**The band gap and elastic constant C13 of crystals of space group P3m1**

In the following table I have gathered the band gap and elastic constant C13 of 16 crystals of space group P3m1, which were obtained from PBE calculations carried out in VASP 6.6.1.

| crystal | band gap (eV) | C13 (GPa) |
|---|---|---|
| ZrHfGeO6 | 2.05 | 199.8 |
| TiAlIr | 0.00 | 109.3 |
| YAl2InN4 | 1.40 | 92.4 |
| AlIn3N4 | 0.17 | 83.3 |
| MgCd3O4 | 0.19 | 81.0 |
| AlGaPN | 0.00 | 60.4 |
| ScAlP2 | 1.65 | 54.9 |
| MgZn2Hg3S6 | 0.36 | 38.8 |
| Zn2CdHg3S6 | 0.21 | 38.8 |
| Be2HgTe2S | 0.00 | 33.5 |
| Hg3TeS2 | 0.00 | 30.0 |
| Si3Ge2Sn | 0.00 | 28.4 |
| YGaSb2 | 0.18 | 28.1 |
| Cd2TeSe | 0.17 | 26.5 |
| Mg2HgTe2S | 0.29 | 25.4 |
| Al4Sb3As | 0.22 | 25.1 |

Comparing the elastic constant C13 with the band gap, no clear relation between the two can be seen for these crystals. The two ends of the range of elastic constant C13 are ZrHfGeO6, with the highest elastic constant C13 of 199.8 GPa, and Al4Sb3As, with the lowest elastic constant C13 of 25.1 GPa. Taking only the 4 crystals that contain tellurium, the mean elastic constant C13 is 28.9 GPa, while for the remaining crystals it is 70.0 GPa.

It should be kept in mind that calculations of this kind do not show whether all of these crystals can actually be made, and some of them exist only on paper.